## Minimum direct gaps of crystals of space group Cm

I ran GLLB-SC calculations in GPAW 26.7.0 for 12 crystals of space group Cm, and the table gives the resulting minimum direct gaps. The geometries came from an earlier relaxation with PBEsol. The mean atomic mass did not need a calculation and simply followed from the chemical formula.

```
crystal      mean atomic mass (u)  minimum direct gap (eV)
Ge2SnTe3                      108                     0.57
Ge2Bi2Te4Se                   128                     0.65
Tl3AsSe2S                     125                     1.09
Zn3CdHgTe5                    115                     1.21
Mg3Hg3Se2S4                    80                     1.27
Zn3Cd3Te5S                    100                     1.35
Ga3InAsP3                      61                     1.78
CsRb3Se6                       86                     1.80
GaAl3As4                       56                     2.38
K4AgAuSbAs                     82                     2.56
Zn2SO                          45                     2.70
Sc2TiSiO7                      25                     6.85
```

The smallest minimum direct gap belonged to Ge2SnTe3 (0.57 eV) and the largest minimum direct gap to Sc2TiSiO7 (6.85 eV). There was a general tendency for a larger minimum direct gap to go with a lower mean atomic mass.

One exception was Tl3AsSe2S: its minimum direct gap was larger than that of Ge2SnTe3 (1.09 eV against 0.57 eV), yet its mean atomic mass was higher (125 u against 108 u). CsRb3Se6 and Mg3Hg3Se2S4 broke the trend as well: CsRb3Se6 had the larger minimum direct gap (1.80 eV against 1.27 eV), yet its mean atomic mass was higher than that of Mg3Hg3Se2S4 (86 u against 80 u). For the 4 crystals that contain tellurium, the minimum direct gap averaged 0.95 eV, compared with 2.55 eV for the remaining ones.